Crystals that contain silver: calculated volumes per atom

The volumes per atom given here for 10 crystals that contain silver are results of r2SCAN calculations run in VASP. The mean atomic mass follows from the chemical formula alone.

\begin{tabular}{lrrr}
\hline
crystal & structure & volume per atom (Å³) & mean atomic mass (u) \\
\hline
Ag3Sn4 & Amm2 & 23.0 & 114 \\
Cu2AgAuSn2 & I4mm & 18.2 & 112 \\
CuAg5Sn6 & R-3 & 22.5 & 110 \\
SrAg2Sn2 & I4/mmm & 25.6 & 108 \\
CuAg11Sn4 & Fmm2 & 18.5 & 108 \\
CuAg2Sb & Pmn2\_1 & 18.0 & 100 \\
InNi2Ag & P-6m2 & 16.2 & 85 \\
Zn2Ag & P6\_3/mmc & 15.0 & 80 \\
LiAgO & half-Heusler & 12.7 & 44 \\
AgPO3 & R-3c & 9.0 & 37 \\
\hline
\end{tabular}

Most crystals with a larger volume per atom also show a higher mean atomic mass. The tendency does not hold for SrAg2Sn2 and Cu2AgAuSn2. Although SrAg2Sn2 has a larger volume per atom, 25.6 Å³ against 18.2 Å³, its mean atomic mass of 108 u is lower than the 112 u of Cu2AgAuSn2.

SrAg2Sn2 has the largest volume per atom in the set, 25.6 Å³, while AgPO3 has the smallest volume per atom, 9.0 Å³. The mean volume per atom is 21.6 Å³ for the 5 crystals that contain tin and 14.2 Å³ for the others.